**Band gaps for a set of crystals that contain nitrogen**

For 9 crystals that contain nitrogen, the band gaps were calculated with BLYP in SIESTA and collected in the table below. Before these calculations, all structures were relaxed with r2SCAN. The mean atomic mass was worked out from the formula and was not part of the computed results. These calculations did not show whether all of these crystals can be made, and some of them exist only on paper.

| crystal | structure | mean atomic mass (u) | band gap (eV) |
|---|---|---|---|
| YAl5N6 | P4/mmm | 26 | 0.7 |
| Si3N4 | Fd-3m | 20 | 3.6 |
| GaIn4As3N8 | P3m1 | 54 | 0.0 |
| ZrHfMoN3 | P3m1 | 68 | 0.0 |
| AlN | zinc blende | 20 | 3.7 |
| K2SrNiN6O12 | Fm-3 | 23 | 1.3 |
| Hf3CN2 | P2_1/m | 96 | 0.0 |
| Ga3In2N5 | R3m | 51 | 0.3 |
| NbW2CN2 | Amm2 | 83 | 0.0 |

In most pairs of crystals, the one with the larger band gap had the lower mean atomic mass.